The following table gives calculated values of maximum atomic spin moment and density of states near the Fermi level for 9 films that contain silicon. All calculations used LDA and were run in CP2K. These calculations start from structures relaxed with PBE.

```
crystal          crystal structure                     film  max. spin moment of an atom (μB)  DOS within 0.2 eV of the Fermi level (states/eV per atom)
Fe3Si(110)                   Fm-3m                    4.0 Å                             2.909                                                      1.063
Ti4AlGaSi2(010)                  –  10 Å, Al at the surface                             0.654                                                      1.034
Ti4GaCdSi2(010)                  –  10 Å, Cd at the surface                             0.772                                                      0.983
Ti4GaSi2Ge(010)                  –  10 Å, Ge at the surface                             0.755                                                      0.895
CaMnSi(100)                 P4/nmm                    9.8 Å                             2.880                                                      0.829
Mn2CoSi(110)                 F-43m                    4.0 Å                             4.106                                                      0.778
Fe2SiGe(100)                  P2_1                    4.6 Å                             2.224                                                      0.709
MnSi(001)                    P2_13                    4.5 Å                             3.212                                                      0.637
CoNiSi2(110)                  Pmm2                    8.7 Å                             0.000                                                      0.583
```

Knowing the density of states near the Fermi level of a crystal in this table says little about its maximum atomic spin moment.